**Crystals with the zinc-blende structure: band gap and width of the top valence band**

In the following table, 6 crystals with the zinc-blende structure are compared by their band gap and width of the top valence band. These values come from calculations with r2SCAN in the unnamed plane-wave code.

| crystal | band gap (eV) | top valence band width (eV) |
|---|---|---|
| AlN | 3.9 | 2.7 |
| CdSe | 1.0 | 2.1 |
| ZnS | 2.7 | 2.8 |
| BeSe | 3.1 | 3.3 |
| CdS | 1.5 | 2.2 |
| CdTe | 1.2 | 2.1 |

When the crystals are compared, those with a larger width of the top valence band usually also show a larger band gap, though there may be exceptions. ZnS departs from this tendency: its width of the top valence band is larger than that of AlN (2.8 eV against 2.7 eV), yet its band gap is smaller (2.7 eV against 3.9 eV). If the table is split, the 3 crystals that contain cadmium give a mean width of the top valence band of 2.1 eV, and the remaining crystals give 2.9 eV.